A look at crystals of space group I4_1/amd through their volume per atom and c/a ratio

The table below lists the volume per atom and c/a ratio of 6 crystals of space group I4_1/amd, all calculated with PBEsol in the unnamed code.

| crystal | volume per atom (Å³) | c/a |
|---|---|---|
| TiAl2 | 15.56 | 6.128 |
| Cs | 114.14 | 3.623 |
| LaSi2 | 20.99 | 3.264 |
| HfSiO4 | 10.77 | 0.906 |
| ZrSiO4 | 10.90 | 0.903 |
| Sn | 26.86 | 0.541 |

Among these crystals, no consistent link between the volume per atom and the c/a ratio stands out.